Computed change in volume per atom and distance to the site's neighbours for point defects in crystals that contain zinc

In this section I turn to 10 point defects in crystals that contain zinc. Their change in volume per atom and distance to the site's neighbours, as listed below, come from calculations with PET-OMat-S that I carried out in UPET.

```
crystal      crystal structure                      defect  change in volume (%)  mean distance to neighbours (Å)
ZnCdTeSe                   R3m  In-doped, cell of 28 atoms                   2.4                             2.80
LiZn2Ni                Heusler                       25% W                   1.9                             2.62
Na2ZnSe2                  Ibam                       25% N                 -10.2                             2.00
MgZn2CdO4                   Cm  Cu-doped, cell of 32 atoms                  -0.4                             2.03
ZnWO4                     P2/c                     12.5% N                   0.8                             2.07
ZnCdO2                  Pmn2_1  Fe-doped, cell of 32 atoms                   0.1                             1.95
MgZn2O3                     R3                    8.33% Cl                   6.4                             2.51
ZnSiO3                     R32  Sb-doped, cell of 40 atoms                   4.0                             2.11
CdZnS2                     R3m  Ga-doped, cell of 28 atoms                   0.6                             2.38
Zn5Cd2Se2S5                R3m                    12.5% Sb                   0.8                             2.61
```

No crystal in the table exceeds MgZn2O3 with 8.33% Cl in change in volume per atom (6.4 %), and none falls below Na2ZnSe2 with 25% N (-10.2 %). A larger change in volume per atom goes, in most cases, with a larger distance to the site's neighbours.

A counterexample: Sb-doped ZnSiO3 (change in volume per atom 4.0 %, distance to the site's neighbours 2.11 Å) and Zn5Cd2Se2S5 with 12.5% Sb (change in volume per atom 0.8 %, distance to the site's neighbours 2.61 Å). The change in volume per atom of Sb-doped ZnSiO3 is larger, yet its distance to the site's neighbours is smaller. The mean change in volume per atom is -2.3 % for the 3 crystals that contain selenium and 1.9 % for all the others.